The table below lists effective hole mass, band gap and volume per atom for 6 crystals that contain zirconium, all calculated with r2SCAN+D3(BJ) in VASP.

| crystal | hole mass (mₑ) | band gap (eV) | volume per atom (Å³) |
|---|---|---|---|
| ZrPbBr6 (P312) | 1.72 | 2.925 | 35.097 |
| Zr2HfS6 (P-31m) | 0.79 | 1.215 | 22.525 |
| ZrHf2SeS5 (P3m1) | 0.33 | 0.819 | 22.817 |
| ZrHf4Se10 (C2/m) | 0.55 | 0.753 | 25.179 |
| ZrHf2Se6 (C2/m) | 0.55 | 0.720 | 25.232 |
| ZrHfSe4 (C2/m) | 0.32 | 0.682 | 25.299 |

- The band gap of ZrPbBr6 is largest in the table at 2.925 eV, while that of ZrHfSe4 is smallest at 0.682 eV.
- Roughly speaking, effective hole mass follows band gap: a larger band gap mostly goes with a larger effective hole mass.
- ZrHf2SeS5 and ZrHf2Se6 don't fit this. The band gap of ZrHf2SeS5 is larger (0.819 eV vs. 0.720 eV), but its effective hole mass of 0.33 mₑ is smaller than the 0.55 mₑ of ZrHf2Se6.